**Computed mean nearest-neighbour distance and density for a set of crystals with the spinel structure**

The mean nearest-neighbour distance and density in this table belong to 10 crystals with the spinel structure and result from calculations with PET-OMat-S in UPET 0.3.1. The formula alone fixes the mean atomic mass, so this column does not come from the calculations.

| crystal | mean nearest-neighbour distance (Å) | mean atomic mass (u) | density (g/cm³) |
|---|---|---|---|
| MgRh2O4 | 2.0367 | 42.02 | 6.1 |
| Ge2SiN4 | 1.8649 | 32.77 | 5.7 |
| Li2WO4 | 1.9204 | 37.39 | 5.5 |
| Co2PdS4 | 2.2665 | 50.36 | 5.3 |
| Na2WO4 | 1.9969 | 41.97 | 4.9 |
| Rb2WO4 | 2.1387 | 59.82 | 4.8 |
| Fe2SiO4 | 1.8108 | 29.11 | 4.7 |
| K2WO4 | 2.0945 | 46.58 | 4.1 |
| Y2MgS4 | 2.5758 | 47.19 | 3.1 |
| LiTi2S4 | 2.3746 | 32.99 | 2.9 |

Sort the table by mean nearest-neighbour distance, and the mean atomic mass mostly increases along with it. LiTi2S4 does not fit this tendency: its mean nearest-neighbour distance is larger than that of MgRh2O4 (2.3746 Å against 2.0367 Å), yet its mean atomic mass is lower, 32.99 u against 42.02 u. Y2MgS4 likewise departs from the pattern when you set it beside Rb2WO4. Its mean nearest-neighbour distance is larger (2.5758 Å versus 2.1387 Å), but its mean atomic mass is lower, with 47.19 u against 59.82 u.